I ran LDA calculations in GPAW for 10 films with (11-20) faces. The table gives the resulting ionisation energy and electron affinity for each of them. The crystal structures come from an earlier relaxation with r2SCAN.

| crystal | crystal structure | film | ionisation energy (eV) | electron affinity (eV) |
|---|---|---|---|---|
| Al2AsP(11-20) | R3m | 5.9 Å | 5.609 | 5.26 |
| Ga2InSbAs2(11-20) | P3m1 | 6.4 Å | 5.151 | 4.82 |
| SbAs(11-20) | R3m | 14.2 Å | 4.685 | 4.63 |
| Si3Ge4C(11-20) | P3m1 | 7.5 Å | 4.701 | 4.60 |
| GeSnSeS(11-20) | R3m | 6.0 Å | 5.226 | 4.41 |
| Ga3AlAs4(11-20) | P3m1 | 8.0 Å | 5.398 | 3.95 |
| Zn2TeSe(11-20) | P3m1 | 8.4 Å | 5.746 | 3.89 |
| AlGaSbAs(11-20) | R3m | 4.2 Å | 5.256 | 3.73 |
| SrAlSnH(11-20) | P3m1 | 8.9 Å | 4.120 | 3.72 |
| AlBN2(11-20) | P3m1 | 8.6 Å | 5.437 | 2.66 |

Ionisation energy does not follow electron affinity here in any way I can make out. With electron affinity values of 3.73 eV and 3.72 eV, AlGaSbAs(11-20) and SrAlSnH(11-20) are hard to tell apart by electron affinity. Their ionisation energy separates them clearly, 5.256 eV against 4.120 eV. No crystal in the table has an electron affinity above that of Al2AsP(11-20) (5.26 eV) or below that of AlBN2(11-20) (2.66 eV).